The data set covers 7 crystals of space group C2/m. For each crystal it gives density of states near the Fermi level and density, calculated with AM05 using SIESTA 5.4.2.

```
crystal    DOS within 0.2 eV of the Fermi level (states/eV per atom)  density (g/cm³)
TaNb3C2N2                                                      0.337              9.9
TiNbN2                                                         0.408              7.0
AlFeBi2O6                                                      0.309              9.0
Ru2Mo                                                          0.830             11.8
Ti2W3                                                          1.097             13.7
FeRuBi2O6                                                      0.598              9.2
InAuSb2                                                        0.454              9.4
```

The density of states near the Fermi level ranges from 0.309 states/eV per atom for AlFeBi2O6 to 1.097 states/eV per atom for Ti2W3. Crystals with a higher density of states near the Fermi level mostly have a higher density as well. Compare FeRuBi2O6 with TaNb3C2N2. The density of states near the Fermi level of FeRuBi2O6, 0.598 states/eV per atom, is higher than the 0.337 states/eV per atom of TaNb3C2N2. The density of FeRuBi2O6, 9.2 g/cm³, is lower than the 9.9 g/cm³ of TaNb3C2N2. This goes against the tendency.

These calculations do not show whether each crystal can be made. Some of them exist only on paper.